This table contains 19 point defects in crystals that contain lanthanum. For each, the maximum shift of a host atom, outward shift of the neighbours and density of states near the Fermi level were calculated with PBEsol in the unnamed plane-wave code.

```
crystal      crystal structure                                                                             defect  max. shift of a host atom (Å)  mean outward shift of neighbours (Å)  DOS within 0.4 eV of the Fermi level (states/eV per atom)
LaRhGe3                   Fmm2       Ge-on-Rh antisite, +1.2% biaxial strain in the (110) plane, cell of 25 atoms                           0.15                                 0.130                                                       0.35
LaInCu2                Heusler                                                In-on-La antisite, cell of 32 atoms                           0.86                                −0.377                                                       0.45
La3Co4Sn13               Pm-3n                                                Sn-on-Co antisite, cell of 40 atoms                           0.28                                 0.267                                                       0.45
La4Cu3Bi8                P-4m2                                         Cu vacancy (site 1 of 3), cell of 29 atoms                           0.08                                −0.066                                                       0.46
LaScPd6                 P4/mmm                               Pd vacancy (next to 8 Pd and 4 Sc), cell of 31 atoms                           0.05                                −0.034                                                       0.46
LaSi2                 I4_1/amd                                                       Si vacancy, cell of 29 atoms                           0.15                                −0.142                                                       0.46
LiLaIn6                 P4/mmm                                                La-on-Li antisite, cell of 32 atoms                           0.12                                 0.099                                                       0.49
LaMgGa                   P-62m                                                Mg-on-La antisite, cell of 27 atoms                           0.09                                −0.036                                                       0.51
LaRu2As2                I4/mmm                                                La-on-Ru antisite, cell of 25 atoms                           0.34                                 0.333                                                       0.52
LaMg7                   P4/mmm  Mg vacancy (site 3 of 4), +2% biaxial strain in the (001) plane, cell of 63 atoms                           0.26                                −0.261                                                       0.55
La2CuIr4Si3              P-4m2                                         Ir vacancy (site 1 of 3), cell of 29 atoms                           0.13                                −0.088                                                       0.55
LaMnSi2                   Cmcm                                         Si vacancy (3-fold site), cell of 31 atoms                           0.13                                 0.029                                                       0.58
La3AlO                   Pm-3m                                                       La vacancy, cell of 39 atoms                           0.14                                −0.024                                                       0.69
LaPd5                   P6/mmm                                         Pd vacancy (8-fold site), cell of 35 atoms                           0.15                                −0.095                                                       0.72
La2InNi2                P4/mbm                                                       Ni vacancy, cell of 29 atoms                           0.13                                 0.043                                                       0.74
La8Pt5Ir                   I-4                                        La vacancy (next to 3 Pt), cell of 27 atoms                           0.63                                 0.310                                                       0.75
LaTe3                        –                                                La vacancy, sheet, cell of 31 atoms                           0.64                                −0.107                                                       0.79
LaNi5                   P6/mmm                                         Ni vacancy (6-fold site), cell of 35 atoms                           0.20                                 0.006                                                       1.09
LaScSb                  I4/mmm                                                Sc-on-La antisite, cell of 30 atoms                           0.10                                −0.079                                                       1.36
```

Of all entries, the Sc-on-La antisite in LaScSb has the highest density of states near the Fermi level (1.36 states/eV per atom) and the Ge-on-Rh antisite in LaRhGe3 the lowest density of states near the Fermi level (0.35 states/eV per atom). Ordering the crystals by maximum shift of a host atom gives no recognisable order in the density of states near the Fermi level.